SIESTA was used with AM05 to calculate the band gap, formation energy and volume per atom of the 6 crystals with the spinel structure tabulated below.

```
crystal  band gap (eV)  formation energy (eV/atom)  volume per atom (Å³)
CdAl2O4           2.75                      -2.419                  10.7
LiTi2O4           0.00                      -3.025                  10.5
ZnAl2O4           4.06                      -2.612                   9.6
Ti2CuS4           0.00                      -1.261                  17.4
NaTi2O4           0.00                      -2.905                  11.5
LiTi2S4           0.00                      -1.465                  18.3
```

There is a broad tendency for a larger volume per atom to go with a smaller band gap. CdAl2O4 and LiTi2O4 go against this tendency. The volume per atom of CdAl2O4 is larger (10.7 Å³ compared with 10.5 Å³), but its band gap, at 2.75 eV, is larger than the 0.00 eV of LiTi2O4. CdAl2O4 (10.7 Å³) and LiTi2O4 (10.5 Å³) are almost matched in volume per atom, yet their band gap differs noticeably, at 2.75 eV and 0.00 eV respectively. At 18.3 Å³, the volume per atom of LiTi2S4 is the largest in the table, whereas that of ZnAl2O4, at 9.6 Å³, is the smallest.